### Electronic permittivity, effective electron mass and static permittivity computed for crystals that contain oxygen

For 12 crystals that contain oxygen I have put together the electronic permittivity, effective electron mass and static permittivity below. None of these numbers are measured. They come from r2SCAN+D4 calculations run in the unnamed plane-wave code.

| crystal | structure | electronic relative permittivity | electron mass (mₑ) | static relative permittivity |
|---|---|---|---|---|
| MgO | wurtzite | 2.8 | 0.37 | 6 |
| Rb2IBrO6 | R3m | 3.0 | 0.62 | 7 |
| BaSrO4 | Cmmm | 3.2 | 0.59 | 18 |
| Mg2ZnO3 | P-3m1 | 3.4 | 0.34 | 13 |
| Ca2MgO3 | P-3m1 | 3.5 | 0.68 | 13 |
| MgGaInO4 | Imma | 3.6 | 0.29 | 10 |
| Be4SO3 | P-43m | 3.7 | 0.46 | 9 |
| Ca2ZnO3 | P-3m1 | 3.9 | 0.41 | 21 |
| MgZnIn4O8 | F-43m | 3.9 | 0.24 | 10 |
| SrZn2O3 | Immm | 4.1 | 0.30 | 21 |
| Zn2AlAgSO3 | Cm | 4.8 | 0.24 | 10 |
| Zn2AlAgS3O | Cm | 5.3 | 0.23 | 9 |

As a rough guide, the crystals whose electronic permittivity is higher are mostly the ones whose effective electron mass is smaller. The tendency does not hold for Ca2MgO3 and MgO. Although Ca2MgO3 has a higher electronic permittivity (3.5 against 2.8), its effective electron mass (0.68 mₑ) is larger than that of MgO (0.37 mₑ). The same kind of exception shows up for Be4SO3 and Mg2ZnO3. Going by electronic permittivity, Be4SO3 is ahead with 3.7 to 3.4, and still its effective electron mass of 0.46 mₑ is larger than the 0.34 mₑ we get for Mg2ZnO3. Whether all of these crystals can be made is not something these calculations show. Some of them exist only on paper.